**Gallium vacancies: outward shift of the neighbours, maximum shift of a host atom and defect formation energy**

Each row of the table is one of 18 gallium vacancies. The columns give the outward shift of the neighbours, maximum shift of a host atom and defect formation energy from PBE+D3(BJ) calculations. GPAW 26.7.0 was used for all of them.

```
crystal,crystal structure,defect,mean outward shift of neighbours (Å),max. shift of a host atom (Å),defect formation energy (eV)
Ga8TeSe7,P3m1,"Ga vacancy (site 7 of 8), cell of 47 atoms",-0.623,1.23,2.478
Ga2In2SeS3,P3m1,"Ga vacancy (site 2 of 2), cell of 31 atoms",-0.538,1.22,2.582
Ga4TeSeS2,P3m1,"Ga vacancy (site 2 of 4), cell of 31 atoms",0.011,0.40,2.784
Ga3InS4,P3m1,"Ga vacancy (site 2 of 3), cell of 31 atoms",0.059,1.00,3.458
Ga2TeSe,P3m1,"Ga vacancy (site 5 of 8), cell of 47 atoms",-0.666,2.18,2.136
Ga3InTeSe3,P3m1,"Ga vacancy (site 3 of 3), +2% biaxial strain in the (0001) plane, cell of 31 atoms",0.101,0.93,2.627
GaInSe2,R3m,"Ga vacancy, cell of 27 atoms",-0.562,1.22,2.053
GaInTeSe,P3m1,"Ga vacancy (next to 1 Ga and 3 Se), cell of 31 atoms",-0.468,1.42,2.084
Ga3In5Se5S3,Cm,"Ga vacancy (site 1 of 3), cell of 31 atoms",-0.577,1.22,2.606
Ga2InSe3,P3m1,"Ga vacancy (site 1 of 4), cell of 35 atoms",-0.593,1.20,2.665
GaIn3Se3S,P3m1,"Ga vacancy, cell of 31 atoms",-0.549,1.18,2.194
GaS,P6_3/mmc,"Ga vacancy, +1% biaxial strain in the (0001) plane, cell of 31 atoms",0.025,0.89,3.484
GaIn3Se4,P3m1,"Ga vacancy, cell of 31 atoms",-0.537,1.18,2.271
Ga4Se3S,P3m1,"Ga vacancy (site 3 of 4), cell of 31 atoms",-0.614,1.18,2.729
Ga4Te3Se,P3m1,"Ga vacancy (site 2 of 4), cell of 31 atoms",-0.543,1.21,1.820
Ga7InSe8,P3m1,"Ga vacancy (site 4 of 7), cell of 47 atoms",-0.618,1.20,2.596
Ga4SeS3,P3m1,"Ga vacancy (site 3 of 4), cell of 31 atoms",0.022,0.88,3.473
Ga8Se7S,P3m1,"Ga vacancy (site 5 of 8), cell of 47 atoms",-0.633,1.19,2.578
```

Crystals with a larger maximum shift of a host atom mostly have a lower defect formation energy. This is a tendency, not a strict rule. An exception appears with the Ga vacancy in Ga3In5Se5S3 and the Ga vacancy in GaIn3Se3S. Of the two, the Ga vacancy in Ga3In5Se5S3 has the larger maximum shift of a host atom: 1.22 Å versus 1.18 Å. Its defect formation energy, however, is higher: 2.606 eV versus 2.194 eV.

We see the same break with the Ga vacancy in Ga8TeSe7 and the Ga vacancy in Ga4Te3Se. For the Ga vacancy in Ga8TeSe7, the maximum shift of a host atom is 1.23 Å. For the Ga vacancy in Ga4Te3Se, it is 1.21 Å. So the Ga vacancy in Ga8TeSe7 has the larger maximum shift of a host atom of the two. Still, its defect formation energy is higher: 2.478 eV for the Ga vacancy in Ga8TeSe7 and 1.820 eV for the Ga vacancy in Ga4Te3Se. The Ga vacancy in Ga3In5Se5S3 and the Ga vacancy in Ga4Te3Se are a useful pair. They share nearly the same maximum shift of a host atom (1.22 Å and 1.21 Å). Yet their defect formation energy is clearly different (2.606 eV and 1.820 eV).

The defects are neutral. Their energies are for atoms exchanged with the pure elements.